Below you'll find volume per atom and density of 19 crystals of three elements, as calculated with PBEsol in the unnamed code. Keep in mind that the mean atomic mass is simply worked out from the formula.

```
crystal          structure  mean atomic mass (u)  volume per atom (Å³)  density (g/cm³)
CsPbBr3               R-3m                   116                 40.45              4.8
Cd4Te3S                 Cm                   108                 31.54              5.7
CdGeAs2              I-42d                    84                 24.97              5.6
Ga8Sb3P5             I-4m2                    67                 23.06              4.9
CrPbO3    cubic perovskite                    61                 11.21              9.1
Hf3TiO8              Pm-3m                    59                 10.32              9.5
TaO2F             P4_2/mmc                    58                 14.98              6.4
Ti2CdC            P6_3/mmc                    55                 14.55              6.3
CaSnS3                 R-3                    51                 23.54              3.6
Cr2GeC            P6_3/mmc                    47                 10.82              7.2
LiFeAs              P4/nmm                    46                 14.03              5.4
MnCdO3    cubic perovskite                    43                 10.27              7.0
SrGeO3               P-62m                    42                 15.74              4.4
RbVN2                I-42d                    41                 16.82              4.1
AlFe3B              P4/mmm                    41                 10.73              6.4
SrVO3     cubic perovskite                    37                 11.06              5.6
MnNiO3                 R-3                    32                  9.01              6.0
Al2GaN3                 Cm                    28                 10.77              4.3
SrB3C3               Pm-3n                    22                  8.11              4.6
```

There is a tendency for mean atomic mass and volume per atom to rise together: where the mean atomic mass is higher, the volume per atom is usually larger too. Not every crystal follows the trend. For Hf3TiO8 the mean atomic mass is 59 u, higher than the 41 u of RbVN2, and still its volume per atom (10.32 Å³) is smaller than that of RbVN2 (16.82 Å³). Of all entries, CsPbBr3 shows the largest volume per atom, 40.45 Å³, and SrB3C3 the smallest, 8.11 Å³.